The table contains 15 crystals of three elements together with their mean nearest-neighbour distance and bulk modulus, which were calculated with r2SCAN in VASP. The mean atomic mass followed from the formula and was therefore not one of the calculated results.

| crystal | mean atomic mass (u) | mean nearest-neighbour distance (Å) | bulk modulus (GPa) |
|---|---|---|---|
| TiGeO4 (F-43m) | 30.75 | 1.76 | 111.0 |
| TiAl2O5 (Cmcm) | 22.73 | 1.85 | 204.5 |
| NiCuO2 (Pmmm) | 38.56 | 1.88 | 183.8 |
| CuSbN2 (I-42d) | 53.33 | 2.04 | 139.7 |
| SrNbO3 (cubic perovskite) | 45.70 | 2.19 | 189.8 |
| Sc3AlN4 (R-3m) | 27.23 | 2.19 | 223.5 |
| NiSiGe (half-Heusler) | 53.14 | 2.40 | 138.4 |
| Bi2TeO2 (I4/mmm) | 115.51 | 2.56 | 79.8 |
| In4AsP3 (Pm) | 78.39 | 2.57 | 65.5 |
| Rb2TiCl6 (Fm-3m) | 47.94 | 2.61 | 15.5 |
| YPdBi (half-Heusler) | 134.77 | 2.90 | 85.8 |
| Ca4Se3S (Pm-3m) | 53.66 | 2.94 | 53.5 |
| BaAgAs (P6_3/mmc) | 106.71 | 2.94 | 50.2 |
| Pb2SeS (P-3m1) | 131.36 | 3.03 | 54.6 |
| LaAlHg2 (Heusler) | 141.77 | 3.17 | 64.6 |

- When the crystals were compared, those with a higher bulk modulus mostly had a smaller mean nearest-neighbour distance.
- An exception to this was Sc3AlN4: its bulk modulus (223.5 GPa) was higher than that of TiGeO4 (111.0 GPa), but its mean nearest-neighbour distance (2.19 Å) was larger than that of TiGeO4 (1.76 Å).
- Averaged over the 3 crystals that contain aluminium, the bulk modulus was 164.2 GPa. For the other crystals it was 97.3 GPa.